Crystals that contain nitrogen: computed volume per atom, density and formation energy

This entry collects volume per atom, density and formation energy of 12 crystals that contain nitrogen, each obtained with PBEsol in VASP 6.6.1.

```
crystal          volume per atom (Å³)  density (g/cm³)  formation energy (eV/atom)
Sc4C3N (Pm-3m)                 12.140             3.93                       -0.64
GaBAsN (P3m1)                  12.709             5.54                       -0.29
In5As4N (I-4m2)                25.133             5.87                       -0.05
Zr3CN (R32)                    14.583             6.83                       -1.16
AgAsN2 (I-42d)                 12.730             6.87                        0.50
YAlIn2N4 (Cmmm)                11.911             7.00                       -0.64
In3BN4 (R-3m)                  10.777             7.92                        0.56
ZrNb4VN6 (P3m1)                10.362             7.98                       -1.32
VMo7N8 (P3m1)                   9.674             8.95                       -0.72
HfWMo2N4 (P3m1)                10.241            12.37                       -0.80
Ta4WMoC2N4 (Cm)                10.535            14.23                       -0.96
Ta5MoN6 (P-6m2)                10.541            14.24                       -1.20
```

The volume per atom of In5As4N, 25.133 Å³, is the largest volume per atom listed, while that of VMo7N8, 9.674 Å³, is the smallest volume per atom. In general, the density is lower where the volume per atom is larger. Compare Zr3CN with Sc4C3N: the volume per atom is 14.583 Å³ against 12.140 Å³, while the density is 6.83 g/cm³ against 3.93 g/cm³, so the density of Zr3CN is higher despite its larger volume per atom. Heavier atoms make Zr3CN denser than Sc4C3N even though its volume per atom is larger. The mean atomic masses are 59.94 u and 28.73 u, and density is the mean atomic mass divided by the volume per atom. Averaged over the 3 crystals that contain arsenic, the volume per atom is 16.857 Å³, compared with 11.196 Å³ for the rest. With volumes per atom of 10.362 Å³ and 10.541 Å³, ZrNb4VN6 and Ta5MoN6 are almost alike in volume per atom, yet their densities differ clearly: 7.98 g/cm³ against 14.24 g/cm³.